Log entry: formation energy, mean nearest-neighbour distance and density of crystals of space group P3m1

The numbers in this table are calculated, not measured: formation energy, mean nearest-neighbour distance and density for 10 crystals of space group P3m1, from PBE runs in VASP. The column for mean atomic mass is just taken from the formula, no calculation involved.

```
crystal	formation energy (eV/atom)	mean atomic mass (u)	mean nearest-neighbour distance (Å)	density (g/cm³)
GaIn2N3	-0.022	57	2.0710	6.4
ZrSi2C3	-0.097	31	1.9586	4.1
ZnSnAs2	-0.141	83	2.5491	5.3
HgPbTe2	-0.178	166	2.9511	6.5
CoNiGe	-0.189	63	2.3889	9.0
HfSi2GeS8	-0.290	47	2.1540	1.8
HgCdSe2	-0.407	118	2.6985	6.4
Ta2Cr3CN4	-0.531	59	2.0941	10.3
Hf2WCN2	-0.846	97	2.2361	13.9
Hf5NbC3N3	-1.348	89	2.2752	12.3
```

In most cases the crystal with the larger mean nearest-neighbour distance also has the higher mean atomic mass. Not every pair follows it. For ZnSnAs2 the mean nearest-neighbour distance is 2.5491 Å and for Hf2WCN2 it is 2.2361 Å, but the mean atomic mass of ZnSnAs2 (83 u) is lower than that of Hf2WCN2 (97 u). The mean nearest-neighbour distance of HgPbTe2 is largest in the table at 2.9511 Å, while that of ZrSi2C3 is smallest at 1.9586 Å. Calculations of this kind don't show whether all of these crystals can be made, and some exist only on paper.